The table lists the density, density of states near the Fermi level and formation energy of 6 crystals of space group P-6m2, calculated with PBE in CP2K.

```
crystal  density (g/cm³)  DOS within 0.2 eV of the Fermi level (states/eV per atom)  formation energy (eV/atom)
W2SiC               13.4                                                        0.3                      0.0055
Ta2AsP              11.6                                                        0.2                     -0.7651
AgAuSn2              9.3                                                        0.4                     -0.0496
InCuSn2              6.9                                                        0.5                      0.0868
ZrTiC2               5.8                                                        0.1                     -0.7607
GaSb2P3              4.3                                                        0.4                      0.2324
```

A general tendency is seen: as the formation energy becomes higher, the density of states near the Fermi level mostly becomes higher too. One departure from this is found for W2SiC compared with AgAuSn2. The formation energy is higher for W2SiC (0.0055 eV/atom against -0.0496 eV/atom), but the density of states near the Fermi level is lower (0.3 states/eV per atom against 0.4 states/eV per atom). For InCuSn2, a density of states near the Fermi level of 0.5 states/eV per atom is obtained, the highest in the table. The lowest, 0.1 states/eV per atom, is obtained for ZrTiC2.